## Calculated Debye temperature and longitudinal speed of sound of crystals of space group Imm2

Using LAMMPS, we computed the Debye temperature and longitudinal speed of sound of 15 crystals of space group Imm2 at the EAM level. The results are listed in the table. The mean atomic mass listed in the table is not a calculated quantity but follows directly from the chemical formula.

| crystal | mean atomic mass (u) | elastic Debye temperature (K) | longitudinal speed of sound (km/s) |
|---|---|---|---|
| TiAg3 | 93 | 250 | 4.163 |
| CoNi2Cu4 | 62 | 402 | 5.034 |
| CoNi2Pt2 | 113 | 276 | 4.222 |
| CoCu3Pt3 | 119 | 248 | 3.913 |
| Fe2CoNi | 57 | 341 | 4.932 |
| TiTaMo2 | 105 | 369 | 5.369 |
| Ni3Au | 93 | 276 | 4.026 |
| CoNiCu | 60 | 420 | 5.373 |
| TiAu3Pt5 | 179 | 181 | 3.669 |
| Fe2CoNi2 | 58 | 372 | 5.066 |
| ZrAu7Pt | 185 | 140 | 3.162 |
| FeNiPt | 103 | 271 | 4.232 |
| CoNiPt | 104 | 291 | 4.409 |
| CoCuAg | 77 | 259 | 4.347 |
| Ni3Pd | 71 | 349 | 4.762 |

A higher longitudinal speed of sound is, for most of the crystals, accompanied by a higher Debye temperature. This trend is not without exceptions. CoCuAg has a higher longitudinal speed of sound than Ni3Au (4.347 km/s against 4.026 km/s), yet its Debye temperature is lower (259 K against 276 K). For the 3 crystals that contain gold, we obtain a mean Debye temperature of 199 K, while the rest average 321 K.